Results for point defects in crystals that contain sulfur: gap between filled and empty levels, outward shift of the neighbours and maximum shift of a host atom

The table lists the gap between filled and empty levels, outward shift of the neighbours and maximum shift of a host atom of 14 point defects in crystals that contain sulfur, as calculated with PBE+D3(BJ) in the unnamed code.

| crystal | crystal structure | defect | gap between filled and empty levels (eV) | mean outward shift of neighbours (Å) | max. shift of a host atom (Å) |
|---|---|---|---|---|---|
| Sb4Te3S3 | P1 | Te vacancy (site 3 of 3), cell of 39 atoms | 0.35 | -0.198 | 0.47 |
| AsPS3 | P2_1/c | P-on-S antisite (site 2 of 3), cell of 40 atoms | 0.32 | -0.086 | 0.17 |
| SnS2 | P6_3mc | S-on-Sn antisite, cell of 24 atoms | 0.94 | -0.084 | 0.16 |
| WMoS4 | P-6m2 | S vacancy (next to 3 W), +2.25% biaxial strain in the (0001) plane, cell of 23 atoms | 0.25 | -0.038 | 0.04 |
| WSeS | P3m1 | S-on-Se antisite (site 4 of 4), cell of 36 atoms | 0.64 | -0.030 | 0.03 |
| W2SeS3 | Pmm2 | S-on-Se antisite, cell of 24 atoms | 0.87 | -0.022 | 0.02 |
| W4SeS7 | P3m1 | S-on-Se antisite, cell of 48 atoms | 0.80 | -0.022 | 0.02 |
| ZrHf3Se3S5 | Cm | Se-on-S antisite (site 2 of 5), cell of 24 atoms | 0.33 | 0.024 | 0.03 |
| HfSeS | P3m1 | Se-on-S antisite, +1.5% biaxial strain in the (0001) plane, cell of 27 atoms | 0.59 | 0.026 | 0.03 |
| W4Se5S3 | Cm | S-on-W antisite (site 4 of 4), cell of 24 atoms | 0.00 | 0.029 | 0.14 |
| Zr2SeS3 | P3m1 | Se-on-S antisite (site 3 of 3), cell of 54 atoms | 0.34 | 0.032 | 0.03 |
| Sn2SeS3 | Cm | S vacancy (site 2 of 3), +0.75% biaxial strain in the (100) plane, cell of 35 atoms | 0.08 | 0.053 | 0.58 |
| In3TeSeS | Cm | Te-on-S antisite (site 1 of 2), cell of 36 atoms | 0.42 | 0.103 | 0.14 |
| LiH3CS3 | Pna2_1 | H vacancy (site 3 of 3), cell of 63 atoms | 0.58 | 1.068 | 1.10 |

The largest outward shift of the neighbours in the table is found for the H vacancy in LiH3CS3 (1.068 Å), the smallest for the Te vacancy in Sb4Te3S3 (-0.198 Å). No consistent tendency links the gap between filled and empty levels to the outward shift of the neighbours among the listed crystals.